The following table gives calculated values for 7 crystals that contain strontium: the band gap, effective electron mass and volume per atom, obtained with AM05+U in VASP 6.6.1. Note on the mass column: these values follow from the formulas and are not calculated results.

```json
[
  {"crystal": "SrTiO3 (I4/mcm)", "band gap (eV)": 2.28, "electron mass (mₑ)": 0.655, "volume per atom (Å³)": 12.0, "mean atomic mass (u)": 36.7},
  {"crystal": "Sr2MnSnO6 (P-3m1)", "band gap (eV)": 2.12, "electron mass (mₑ)": 1.478, "volume per atom (Å³)": 14.2, "mean atomic mass (u)": 44.5},
  {"crystal": "Sr3CaO4 (Pm-3m)", "band gap (eV)": 3.24, "electron mass (mₑ)": 0.525, "volume per atom (Å³)": 16.3, "mean atomic mass (u)": 45.9},
  {"crystal": "BaSrMnSnO6 (P3m1)", "band gap (eV)": 2.09, "electron mass (mₑ)": 1.878, "volume per atom (Å³)": 14.9, "mean atomic mass (u)": 49.5},
  {"crystal": "BaSrHfTiO6 (Pmmm)", "band gap (eV)": 2.56, "electron mass (mₑ)": 0.640, "volume per atom (Å³)": 13.3, "mean atomic mass (u)": 54.7},
  {"crystal": "BaSr3O4 (Pm-3m)", "band gap (eV)": 2.42, "electron mass (mₑ)": 0.508, "volume per atom (Å³)": 18.1, "mean atomic mass (u)": 58.0},
  {"crystal": "Sr3PbO4 (Pm-3m)", "band gap (eV)": 1.57, "electron mass (mₑ)": 0.325, "volume per atom (Å³)": 17.1, "mean atomic mass (u)": 66.8}
]
```

The volume per atom ranges from 12.0 Å³ for SrTiO3 to 18.1 Å³ for BaSr3O4. On the whole, the volume per atom and the mean atomic mass rise together: where the volume per atom is larger, the mean atomic mass is mostly higher too. Not every pair follows the tendency. Sr3CaO4 has the larger volume per atom (16.3 Å³, compared with 13.3 Å³ for BaSrHfTiO6), yet its mean atomic mass is lower (45.9 u, compared with 54.7 u).